# Crystals of space group Imma that contain oxygen: net spin moment per atom, band gap and volume per atom

We list below the net spin moment per atom, band gap and volume per atom of 7 crystals of space group Imma that contain oxygen. None of these numbers is measured: all come from r2SCAN calculations run in the unnamed code.

```
crystal	net moment per atom (μB)	band gap (eV)	volume per atom (Å³)
Co2PtO4	0.857	0.37	11.072
SrRuO3	0.400	0.00	12.135
RuPbO3	0.393	0.00	12.373
Co2RuO4	0.377	0.00	10.001
BaHfCr2O7	0.364	0.00	11.934
BaHfV2O7	0.182	0.00	12.162
LiCo2O4	0.000	0.38	9.082
```

As a rule of thumb, a larger band gap goes with a smaller volume per atom in this table, with some exceptions. Co2PtO4 and Co2RuO4 go against this. Although Co2PtO4 has the larger band gap of the two (0.37 eV and 0.00 eV), its volume per atom of 11.072 Å³ is larger than the 10.001 Å³ of Co2RuO4. The volume per atom ranges from 9.082 Å³ for LiCo2O4 up to 12.373 Å³ for RuPbO3. Averaged over the 3 crystals that contain cobalt, the volume per atom is 10.052 Å³, compared with 12.151 Å³ for the remaining crystals.